Effective hole mass, minimum direct gap and effective electron mass of crystals of three elements

The table below lists the effective hole mass, minimum direct gap and effective electron mass of 7 crystals of three elements, as calculated with r2SCAN+rVV10 in VASP 6.6.1. The structures used here were obtained beforehand by relaxation with LDA. Unlike the other columns, the mean atomic mass was not calculated but derived from the formula.

| crystal | structure | hole mass (mₑ) | minimum direct gap (eV) | mean atomic mass (u) | electron mass (mₑ) |
|---|---|---|---|---|---|
| Al2CdTe4 | I-4 | 0.3 | 2.31 | 96.7 | 0.31 |
| In4AsP3 | Amm2 | 0.2 | 0.94 | 78.4 | 0.07 |
| MgPbS2 | R3m | 0.7 | 1.90 | 73.9 | 0.53 |
| GaAlSb2 | Cm | 0.2 | 0.66 | 85.1 | 0.12 |
| MgGeN2 | Pna2_1 | 0.6 | 3.49 | 31.2 | 0.26 |
| Al4AsP3 | Amm2 | 0.3 | 1.68 | 34.5 | 0.30 |
| In3AsP2 | P6_3mc | 0.2 | 0.86 | 80.2 | 0.07 |

- In this set, the minimum direct gap is largest for MgGeN2 and smallest for GaAlSb2, with values of 3.49 eV and 0.66 eV.
- For most entries, a larger minimum direct gap is accompanied by a larger effective hole mass.
- This does not hold for Al2CdTe4 and MgPbS2. The minimum direct gap of Al2CdTe4 is larger (2.31 eV against 1.90 eV), but its effective hole mass is smaller (0.3 mₑ against 0.7 mₑ).
- The mean minimum direct gap is 1.16 eV among the 3 crystals that contain phosphorus and 2.09 eV among those that do not.